Calculated change in volume per atom and density of states near the Fermi level of point defects in crystals that contain carbon

Values of change in volume per atom and density of states near the Fermi level are given for 12 point defects in crystals that contain carbon. All were obtained from LDA calculations performed with VASP.

```
crystal     crystal structure                                                              defect  change in volume (%)  DOS within 0.4 eV of the Fermi level (states/eV per atom)
Co2C                     Pnnm                                                             12.5% P                 4.098                                                       0.83
TaNbC2                  P-6m2                                           W-doped, cell of 36 atoms                -0.527                                                       0.70
VC                  rock salt                                           B-doped, cell of 32 atoms                 0.547                                                       0.53
TaNb2CN2                   C2  B-doped, +2.4% biaxial strain in the (100) plane, cell of 24 atoms                 0.311                                                       0.47
Nb2AlMo2C3           P6_3/mmc                                                               25% W                 0.068                                                       0.46
TaVC2                    R-3m                                          Ti-doped, cell of 28 atoms                -0.885                                                       0.41
ZrNbCN                    R3m                                                             14.3% S                 3.358                                                       0.33
TiTaNbC3                 I4mm                                           W-doped, cell of 30 atoms                -0.544                                                       0.32
TaSiC2                   P3m1                                          Ga-doped, cell of 36 atoms                 0.986                                                       0.31
HfTaC2                   R-3m                                                               25% N                -1.330                                                       0.29
NbSiC2                   P3m1                                                            12.5% Ga                 1.187                                                       0.25
YTaC2                    R-3m                                          Hf-doped, cell of 28 atoms                 0.950                                                       0.20
```

For these crystals, the change in volume per atom and the density of states near the Fermi level appear unrelated.